Calculated minimum direct gap and formation energy for crystals of two elements

The table lists the minimum direct gap and formation energy of 9 crystals of two elements, calculated with revPBE+D3 in SIESTA 5.4.2. Mean atomic masses come straight from the formula, not from the calculations.

```
crystal              mean atomic mass (u)  minimum direct gap (eV)  formation energy (eV/atom)
BiF3 (P6_3/mmc)                        66                    5.035                      -2.528
BiF3 (Fm-3m)                           66                    3.955                      -2.361
BaS (rock salt)                        85                    2.598                      -2.370
Na2O (Pnma)                            21                    2.052                      -1.312
Na2O (antifluorite)                    21                    1.947                      -1.353
GaS (P-6m2)                            51                    1.474                      -0.801
GeO2 (Pbcn)                            35                    1.173                      -1.453
GeO2 (rutile)                          35                    0.790                      -1.470
GaSe (P-6m2)                           74                    0.593                      -0.650
```

GaSe has the highest formation energy in the table, -0.650 eV/atom, and BiF3 (P6_3/mmc) the lowest, -2.528 eV/atom. In most cases, a crystal with a larger minimum direct gap has a lower formation energy. Against this tendency, Na2O (Pnma) has a larger minimum direct gap than GeO2 (rutile) (2.052 eV against 0.790 eV) and still a higher formation energy (-1.312 eV/atom against -1.470 eV/atom).